Calculated formation energy, mean nearest-neighbour distance and density of states near the Fermi level of crystals of space group Pmm2 that contain antimony

The table lists the formation energy, mean nearest-neighbour distance and density of states near the Fermi level of 9 crystals of space group Pmm2 that contain antimony. All values were calculated with r2SCAN in VASP.

| crystal | formation energy (eV/atom) | mean nearest-neighbour distance (Å) | DOS within 0.2 eV of the Fermi level (states/eV per atom) |
|---|---|---|---|
| AlBSbAs | 0.092 | 2.299 | 0.03 |
| Ag3Sb | 0.108 | 2.919 | 0.27 |
| Al3BSb4 | 0.331 | 2.546 | 0.30 |
| YAl3Sb4 | −0.153 | 2.724 | 0.32 |
| TaBe2SbAs4 | 0.004 | 2.367 | 0.38 |
| Ni6Sn2BiSb | −0.042 | 2.493 | 0.49 |
| Al2Ni6BiSb | −0.085 | 2.391 | 0.51 |
| In2Ni6BiSb | −0.021 | 2.502 | 0.55 |
| Ni6Ag2BiSb | 0.268 | 2.465 | 0.71 |

The mean nearest-neighbour distance and the density of states near the Fermi level show no clear relation in this table. The mean nearest-neighbour distance is largest for Ag3Sb (2.919 Å). It is smallest for AlBSbAs (2.299 Å).